**Calculated electron affinity, ionisation energy and band gap of films that contain aluminium**

These are my PBE+D3(BJ) results from SIESTA 5.4.2 for 6 films that contain aluminium, listing the electron affinity, ionisation energy and band gap of each. For the structures I used LDA relaxations done in advance, with a different method from the one used here.

```
crystal             crystal structure   film  electron affinity (eV)  ionisation energy (eV)  band gap (eV)
AlP(10-10)                   wurtzite  6.6 Å                    3.80                    5.63           1.83
AlB3As2P2(11-20)                  R3m  8.5 Å                    4.60                    5.01           0.41
AlAs(10-10)                  wurtzite  3.4 Å                    2.96                    5.53           2.57
Al3GaSbAs3(010)                    Cm  8.1 Å                    4.03                    5.00           0.96
Al3In2As3P2(11-20)                R3m  8.1 Å                    3.99                    5.20           1.21
AlGaO3(11-20)                     R3c  7.3 Å                    4.57                    6.96           2.39
```

In general, the electron affinity goes down as the band gap goes up. Where the band gap is larger, the electron affinity tends to be smaller. I'd point to AlGaO3(11-20) and Al3In2As3P2(11-20) as one exception. The band gap is 2.39 eV for AlGaO3(11-20) and 1.21 eV for Al3In2As3P2(11-20), while the electron affinity is 4.57 eV for AlGaO3(11-20) and 3.99 eV for Al3In2As3P2(11-20), so the electron affinity of AlGaO3(11-20) is larger despite its larger band gap. AlB3As2P2(11-20) has the largest electron affinity in the table at 4.60 eV, and AlAs(10-10) has the smallest electron affinity at 2.96 eV.